Calculations with PBE in VASP gave the electron affinity, mean nearest-neighbour distance, band gap and ionisation energy shown below for 12 films that contain potassium.

```
crystal           crystal structure                    film  electron affinity (eV)  mean nearest-neighbour distance (Å)  band gap (eV)  ionisation energy (eV)
KBrO3(11-20)                    R3m                   6.0 Å                    2.11                                1.899          4.655                   6.767
KLaTi2O6(100)                 I-42m                   5.5 Å                    1.95                                1.988          3.010                   4.962
KSbS2(001)                     C2/c                   8.9 Å                    3.20                                2.635          1.466                   4.667
KF(001)                           –  14 Å, K at the surface                    0.80                                2.694          5.161                   5.963
KInS2(11-20)                   R-3m                   7.9 Å                    2.85                                2.697          2.395                   5.240
KAg3Se2(100)                   C2/m                   7.5 Å                    3.62                                2.762          0.411                   4.033
KYS2(11-20)                    R-3m                   6.1 Å                    2.46                                2.783          1.816                   4.277
KMgAs(100)                   P4/nmm                   6.9 Å                    3.04                                2.915          0.543                   3.580
K2Sn2SbAs(11-20)               P3m1                   4.3 Å                    2.46                                2.930          0.674                   3.134
K2Pb2SbP(11-20)                P3m1                   8.9 Å                    3.16                                2.979          0.399                   3.556
KCl(110)                  CsCl type                  10.9 Å                    1.37                                3.280          4.200                   5.567
K3P(0001)                  P6_3/mmc                  15.2 Å                    1.86                                3.350          0.241                   2.104
```

As a rule, the ionisation energy is lower for the crystals whose mean nearest-neighbour distance is larger. The tendency does not hold for KCl(110) and KAg3Se2(100). Although KCl(110) has the larger mean nearest-neighbour distance, 3.280 Å against 2.762 Å, its ionisation energy of 5.567 eV is higher than the 4.033 eV of KAg3Se2(100). The mean nearest-neighbour distance is largest for K3P(0001), at 3.350 Å, and smallest for KBrO3(11-20), at 1.899 Å.